The table below collects the band gaps for 8 crystals of space group I4/mmm, computed with LDA in VASP. Just so it's clear where the structures come from, they had been relaxed with HSE06 beforehand, not with the method used for these values. The mean atomic mass column isn't a calculated result, since it simply follows from the formula.

| crystal | mean atomic mass (u) | band gap (eV) |
|---|---|---|
| La2NiS4 | 66.4 | 0.00 |
| La2NiSe4 | 93.2 | 0.00 |
| Bi2SeO2 | 105.8 | 0.38 |
| Sc2InN3 | 41.1 | 0.42 |
| Sr2ZnCu2S2O2 | 51.5 | 0.67 |
| BaO2 | 56.4 | 1.96 |
| Y2SeO2 | 57.8 | 2.03 |
| SrO2 | 39.9 | 2.59 |

Averaging the band gap over the 5 crystals that contain oxygen gives 1.53 eV. Over the others it gives 0.14 eV. Broadly, crystals with a higher mean atomic mass have a smaller band gap, though not every pair follows this. One exception is Y2SeO2 against Sc2InN3: Y2SeO2 has the higher mean atomic mass (57.8 u against 41.1 u), yet its band gap is larger, 2.03 eV against 0.42 eV.

Measured band gaps are usually larger than those calculated with LDA.